## Calculated lattice parameter c and minimum direct gap of crystals of space group P31m that contain selenium

This section treats 6 crystals of space group P31m that contain selenium. The table gives their lattice parameter c and minimum direct gap, each computed with LDA in VASP 6.6.1.

```
crystal	c (Å)	minimum direct gap (eV)
MgZn3Cd2Se6	6.744	1.001
MgZn3Pb2Se6	7.463	0.539
MgZn3Be2Se6	6.304	2.071
MgZn3Sn2Se6	7.573	0.626
Mg6Te2SeS3	6.756	1.897
MgZn3Hg2Se6	6.785	0.489
```

On the whole, the minimum direct gap falls as the lattice parameter c rises, although the trend admits exceptions. MgZn3Sn2Se6 and MgZn3Hg2Se6 depart from the trend. With a lattice parameter c of 7.573 Å, MgZn3Sn2Se6 exceeds MgZn3Hg2Se6 (6.785 Å), yet the minimum direct gap of MgZn3Sn2Se6, 0.626 eV, is larger than that of MgZn3Hg2Se6, 0.489 eV. For MgZn3Cd2Se6 the lattice parameter c is 6.744 Å, for Mg6Te2SeS3 it is 6.756 Å, almost the same. The minimum direct gap, in contrast, differs clearly: 1.001 eV and 1.897 eV. For the lattice parameter c, MgZn3Sn2Se6 marks the upper end of the table at 7.573 Å, and MgZn3Be2Se6 marks the lower end at 6.304 Å.